# Table of crystals of three elements with transverse speed of sound and Young's modulus

This table covers 10 crystals of three elements. For each crystal it gives the transverse speed of sound and Young's modulus. The values come from calculations with PET-OMat-S in UPET.

\begin{tabular}{lrr}
\hline
crystal & transverse speed of sound (km/s) & Young's modulus (GPa) \\
\hline
InBN2 (I-42d) & 4.24 & 295.6 \\
MnCo2Si (Heusler) & 3.59 & 250.7 \\
NbVAs4 (Cm) & 3.39 & 194.2 \\
Mn3Fe3Ge2 (Pmmn) & 3.20 & 229.5 \\
GaIn3N4 (Pm) & 3.11 & 162.5 \\
NiIrRu2 (P-6m2) & 3.02 & 333.7 \\
Si3Ge5Sn2 (Cm) & 2.91 & 95.4 \\
SnSiO4 (C222\_1) & 2.28 & 36.0 \\
FeMo4S8 (F-43m) & 2.26 & 68.8 \\
AlGaBi2 (R3m) & 1.81 & 52.3 \\
\hline
\end{tabular}

InBN2 has the highest transverse speed of sound, with 4.24 km/s. AlGaBi2 has the lowest, with 1.81 km/s. Crystals with a higher Young's modulus mostly have a higher transverse speed of sound as well. Compare NiIrRu2 with NbVAs4. NiIrRu2 has a Young's modulus of 333.7 GPa, NbVAs4 one of 194.2 GPa. Still, NiIrRu2 has a lower transverse speed of sound, with 3.02 km/s against 3.39 km/s.